### Point defects in crystals that contain oxygen compared by distance to the site's neighbours, change in volume per atom and density of states near the Fermi level

The table below lists the distance to the site's neighbours, change in volume per atom and density of states near the Fermi level of 9 point defects in crystals that contain oxygen, as calculated with r2SCAN in VASP.

<table>
<tr><th>crystal</th><th>crystal structure</th><th>defect</th><th>mean distance to neighbours (Å)</th><th>change in volume (%)</th><th>DOS within 0.4 eV of the Fermi level (states/eV per atom)</th></tr>
<tr><td>CuO</td><td>zinc blende</td><td>6.25% N</td><td>1.8359</td><td>−0.417</td><td>0.99</td></tr>
<tr><td>Zr4O</td><td>Pm-3m</td><td>C-doped, cell of 35 atoms</td><td>2.2780</td><td>0.695</td><td>0.75</td></tr>
<tr><td>La3AlO</td><td>Pm-3m</td><td>S-doped, cell of 40 atoms</td><td>2.6964</td><td>3.549</td><td>0.66</td></tr>
<tr><td>RuO2</td><td>rutile</td><td>12.5% Zr</td><td>2.0761</td><td>3.075</td><td>0.59</td></tr>
<tr><td>BaRuO3</td><td>R-3m</td><td>Bi-doped, cell of 30 atoms</td><td>2.3126</td><td>6.804</td><td>0.56</td></tr>
<tr><td>BaReO3</td><td>cubic perovskite</td><td>14.3% Bi</td><td>2.2452</td><td>4.579</td><td>0.45</td></tr>
<tr><td>CdO</td><td>rock salt</td><td>Li-doped, cell of 32 atoms</td><td>2.3426</td><td>−1.657</td><td>0.42</td></tr>
<tr><td>TiNbIr2O8</td><td>Cmmm</td><td>F-doped, cell of 24 atoms</td><td>2.1090</td><td>1.054</td><td>0.22</td></tr>
<tr><td>Sr2TiTaO6</td><td>P4/mmm</td><td>Sn-doped, cell of 40 atoms</td><td>2.0321</td><td>1.432</td><td>0.21</td></tr>
</table>

The highest density of states near the Fermi level in the table belongs to CuO with 6.25% N (0.99 states/eV per atom), the lowest to Sn-doped Sr2TiTaO6 (0.21 states/eV per atom). No consistent relation between the density of states near the Fermi level and the change in volume per atom can be seen in these data.